Mean nearest-neighbour distance and surface energy of films that contain chromium

The following table contains calculated values of the mean nearest-neighbour distance and surface energy for 15 films that contain chromium. The calculations were carried out in MACE with MACE-MPA-0.

```json
[
  {"crystal": "CrTe(10-10)", "crystal structure": "NiAs type", "film": "10.7 Å", "mean nearest-neighbour distance (Å)": 2.8288, "surface energy (J/m²)": 0.467},
  {"crystal": "CrAu4(110)", "crystal structure": "I4/m", "film": "4.6 Å", "mean nearest-neighbour distance (Å)": 2.7717, "surface energy (J/m²)": 0.907},
  {"crystal": "Cr2MoGe6(001)", "crystal structure": "C222", "film": "13.4 Å", "mean nearest-neighbour distance (Å)": 2.6147, "surface energy (J/m²)": 0.773},
  {"crystal": "Cr3Te(110)", "crystal structure": "Fm-3m", "film": "6.3 Å", "mean nearest-neighbour distance (Å)": 2.5515, "surface energy (J/m²)": 0.946},
  {"crystal": "CrWSi2Ge2(010)", "crystal structure": "Amm2", "film": "4.6 Å", "mean nearest-neighbour distance (Å)": 2.5281, "surface energy (J/m²)": 1.299},
  {"crystal": "Cr2SbAs(11-20)", "crystal structure": "P-6m2", "film": "3.8 Å", "mean nearest-neighbour distance (Å)": 2.5113, "surface energy (J/m²)": 0.720},
  {"crystal": "NaCrS2(11-20)", "crystal structure": "P-3m1", "film": "3.5 Å", "mean nearest-neighbour distance (Å)": 2.4099, "surface energy (J/m²)": 0.461},
  {"crystal": "CrAgS2(11-20)", "crystal structure": "R3m", "film": "5.3 Å", "mean nearest-neighbour distance (Å)": 2.3164, "surface energy (J/m²)": 0.503},
  {"crystal": "CrFeSi2(001)", "crystal structure": "P2_1", "film": "9.0 Å", "mean nearest-neighbour distance (Å)": 2.2983, "surface energy (J/m²)": 2.565},
  {"crystal": "Cr2AlC(10-10)", "crystal structure": "P6_3/mmc", "film": "7.4 Å", "mean nearest-neighbour distance (Å)": 2.0880, "surface energy (J/m²)": 2.829},
  {"crystal": "NbCr2WN2(110)", "crystal structure": "P4mm", "film": "4.2 Å", "mean nearest-neighbour distance (Å)": 2.0344, "surface energy (J/m²)": 1.897},
  {"crystal": "TaCrC2(10-10)", "crystal structure": "R-3m", "film": "4.4 Å", "mean nearest-neighbour distance (Å)": 2.0098, "surface energy (J/m²)": 2.745},
  {"crystal": "Ti2CrN3(10-10)", "crystal structure": "P-3m1", "film": "10.4 Å", "mean nearest-neighbour distance (Å)": 1.9812, "surface energy (J/m²)": 2.437},
  {"crystal": "Cr3B4(100)", "crystal structure": "Immm", "film": "4.4 Å", "mean nearest-neighbour distance (Å)": 1.9044, "surface energy (J/m²)": 3.500},
  {"crystal": "ScCrC2(11-20)", "crystal structure": "P6_3/mmc", "film": "6.5 Å", "mean nearest-neighbour distance (Å)": 1.8207, "surface energy (J/m²)": 2.365}
]
```

As a rule, the crystals with the larger mean nearest-neighbour distance are those with the lower surface energy. This does not hold for CrAu4(110) and NaCrS2(11-20). The mean nearest-neighbour distance of CrAu4(110) is larger (2.7717 Å against 2.4099 Å), but its surface energy is higher (0.907 J/m² against 0.461 J/m²).